The table lists the change in volume per atom and distance to the site's neighbours of 7 point defects in crystals that contain nitrogen, calculated with MACE-MPA-0 in MACE.

\begin{tabular}{lrrrr}
\hline
crystal & crystal structure & defect & change in volume (\%) & mean distance to neighbours (Å) \\
\hline
GaInN2 & R3m & Se-doped, cell of 28 atoms & 4.8 & 2.4975 \\
ZrHf3C2N2 & I4/mmm & S-doped, cell of 32 atoms & 2.5 & 2.4420 \\
MgGeN2 & Pna2\_1 & As-doped, cell of 32 atoms & 4.5 & 2.3988 \\
GaN & zinc blende & Eu-doped, cell of 32 atoms & 3.4 & 2.2700 \\
YSc4GaN6 & P2/m & 25\% Zr & 1.2 & 2.2546 \\
TaNb3N4 & P-6m2 & Hf-doped, cell of 32 atoms & 0.6 & 2.2373 \\
B2PN & R3m & C-doped, cell of 28 atoms & -4.2 & 1.6447 \\
\hline
\end{tabular}

- A larger distance to the site's neighbours tends to go with a larger change in volume per atom in this table.
- S-doped ZrHf3C2N2 departs from this tendency: its distance to the site's neighbours is larger than that of As-doped MgGeN2 (2.4420 Å against 2.3988 Å), yet its change in volume per atom is smaller (2.5 % against 4.5 %).
- C-doped B2PN marks the lower end of the change in volume per atom values with −4.2 %, and Se-doped GaInN2 the upper end with 4.8 %.